This table contains 16 crystals that contain copper. For each, the elastic constant C33, elastic constant C11, transverse speed of sound and minimum optical phonon frequency were calculated with MACE-MPA-0 in MACE 0.3.16.

| crystal | structure | C33 (GPa) | C11 (GPa) | transverse speed of sound (km/s) | min. optical phonon at Γ (cm⁻¹) |
|---|---|---|---|---|---|
| Cu2PtRh | P3m1 | 274 | 303.55 | 2.2 | 33.11 |
| NiCuRu2 | P3m1 | 339 | 374.06 | 3.1 | 95.34 |
| CoNi2Cu | P3m1 | 320 | 307.08 | 2.9 | 84.92 |
| Sc2CuAgS4 | I-4 | 74 | 64.14 | 1.7 | 33.22 |
| InCuO2 | P6_3/mmc | 278 | 146.44 | 2.3 | 32.97 |
| GaCuTeSe | P4/mmm | 80 | 97.85 | 2.0 | -89.29 |
| Al2CuIr | P4/mmm | 255 | 223.68 | 2.7 | 97.86 |
| AlCu6Rh | P-6m2 | 256 | 199.47 | 2.3 | 86.03 |
| In2CuSbSe2 | I-4m2 | 55 | 76.10 | 1.8 | 40.65 |
| Mn2In8NiCu | P422 | 75 | 89.03 | 1.8 | 41.27 |
| TlCuTe2 | P-4m2 | 49 | 55.36 | 1.3 | 32.51 |
| NiCu2Pt | R3m | 278 | 308.23 | 2.4 | 67.39 |
| ZnCuTeS | R3m | 93 | 74.05 | 1.7 | 52.23 |
| CoNiCu | I4mm | 246 | 300.91 | 3.0 | 148.00 |
| SrMgCuBi2 | P3m1 | 56 | 51.48 | 1.0 | 34.68 |
| NiCu3Pt2 | P-3m1 | 270 | 306.52 | 2.3 | 45.35 |

Crystals with a higher minimum optical phonon frequency tend to have a higher transverse speed of sound. ZnCuTeS and InCuO2 depart from this tendency. The minimum optical phonon frequency of ZnCuTeS is higher (52.23 cm⁻¹ against 32.97 cm⁻¹), but its transverse speed of sound is lower (1.7 km/s against 2.3 km/s). For the 3 crystals that contain tellurium, the mean minimum optical phonon frequency is -1.52 cm⁻¹. The remaining entries average 64.68 cm⁻¹.

In the table of phonon frequencies, a negative value stands for an imaginary mode. Such a mode shows that the structure is unstable as given.